Table: elastic constant C12, Debye temperature, Poisson's ratio and formation energy of crystals of space group R3

Below are the elastic constant C12, Debye temperature, Poisson's ratio and formation energy of 16 crystals of space group R3. All values come from SevenNet-0 calculations run in SevenNet.

```
crystal,C12 (GPa),elastic Debye temperature (K),Poisson's ratio,formation energy (eV/atom)
LuYSc2O6,114.28,486.66,0.28,-3.5298
LaLu2AlO6,130.84,395.48,0.32,-3.3603
LuAl3O6,157.05,626.60,0.28,-3.1475
ScAl3O6,152.60,820.52,0.28,-3.1408
Y2ScBiO6,130.62,386.07,0.34,-2.9576
Sc2AlGa3In2O12,148.89,515.53,0.32,-2.3269
ScAlBi2O6,98.60,365.08,0.29,-2.2645
AlIn3O6,141.53,458.92,0.32,-1.9074
KNaSb2O6,67.07,327.69,0.22,-1.6725
GaInSn2O6,129.95,373.30,0.35,-1.4866
CsKGeH6O6,18.15,201.45,0.38,-1.3629
GaBi3O6,112.85,195.01,0.40,-1.3374
ScGa2InS6,69.69,281.62,0.37,-0.8222
Hf3Ge3N8,117.68,324.78,0.38,-0.7268
Co3IrSi4,155.49,422.57,0.35,-0.6108
Ni3RuSi4,148.44,331.77,0.41,-0.5405
```

- The elastic constant C12 mostly increases along with the Debye temperature, with some exceptions.
- The tendency does not hold for LuYSc2O6 and Ni3RuSi4. Although LuYSc2O6 has a higher Debye temperature (486.66 K against 331.77 K), its elastic constant C12 is lower (114.28 GPa against 148.44 GPa).
- KNaSb2O6 and Ni3RuSi4 have nearly the same Debye temperature (327.69 K and 331.77 K) but clearly different elastic constant C12 (67.07 GPa and 148.44 GPa).
- The largest and smallest values of Debye temperature are found for ScAl3O6 (820.52 K) and GaBi3O6 (195.01 K) respectively.